The following table summarises the layer spacing and effective hole mass obtained so far for 10 sheets that contain sulfur. Every value comes from a calculation with PBE+D3(BJ), run in VASP.

```
crystal	form	layer spacing (Å)	hole mass (mₑ)
Hf4TiS10	2 layers	5.7417	0.238
Sn3SeS5	2 layers	5.8697	0.440
Hf3Se2S4	2 layers	5.9296	0.215
Sn2Se3S	3 layers	5.9923	0.364
WMoS4	3 layers	6.0717	0.731
Hf3TeS5	2 layers	6.0985	0.254
Mo3Se2S4	2 layers	6.1875	1.011
W2MoTeS5	2 layers	6.3178	1.354
W2TeS3	2 layers	6.4329	1.669
Sb4Te3S3	2 layers	9.7700	0.459
```

The largest effective hole mass in the table belongs to W2TeS3 (1.669 mₑ), and the smallest to Hf3Se2S4 (0.215 mₑ). As the effective hole mass becomes larger, the layer spacing generally becomes larger as well, though a few crystals may depart from this pattern. The comparison between Sn3SeS5 and Hf3TeS5 runs the other way. Although the effective hole mass of Sn3SeS5 is larger, at 0.440 mₑ against 0.254 mₑ, its layer spacing is smaller, at 5.8697 Å against 6.0985 Å. The 3 crystals that contain tungsten have a mean effective hole mass of 1.251 mₑ, against 0.426 mₑ for the remaining ones.